# Data on films that contain beryllium: ionisation energy, band gap and mean nearest-neighbour distance

This table collects the calculated ionisation energy, band gap and mean nearest-neighbour distance of 7 films that contain beryllium. All values come from PBEsol calculations carried out in GPAW 26.7.0.

| crystal | crystal structure | film | ionisation energy (eV) | band gap (eV) | mean nearest-neighbour distance (Å) |
|---|---|---|---|---|---|
| BeS(10-10) | wurtzite | 8.9 Å | 6.37 | 3.350 | 2.037 |
| Zn2BeS3(11-20) | P3m1 | 5.5 Å | 6.20 | 2.288 | 2.158 |
| Be3Si3AsP5(11-20) | – | 11 Å, As at the surface | 5.19 | 0.164 | 2.162 |
| Zn2BeSeS2(010) | Imm2 | 22.2 Å | 5.84 | 2.568 | 2.189 |
| ZnBeTeS(010) | Cm | 7.7 Å | 5.73 | 2.267 | 2.214 |
| BeGeAs2(11-20) | P3m1 | 9.5 Å | 5.14 | 0.451 | 2.269 |
| CaBe2As2(11-20) | P-3m1 | 7.7 Å | 4.13 | 1.285 | 2.363 |

The ionisation energies and mean nearest-neighbour distances broadly run in opposite directions: crystals with a higher ionisation energy mostly show a smaller mean nearest-neighbour distance. Compare Zn2BeSeS2(010) with Be3Si3AsP5(11-20): the ionisation energy is 5.84 eV for Zn2BeSeS2(010) and 5.19 eV for Be3Si3AsP5(11-20), so higher for Zn2BeSeS2(010), whereas the mean nearest-neighbour distance of Zn2BeSeS2(010), 2.189 Å, is larger than that of Be3Si3AsP5(11-20), 2.162 Å. The mean nearest-neighbour distance ranges from 2.037 Å for BeS(10-10) to 2.363 Å for CaBe2As2(11-20).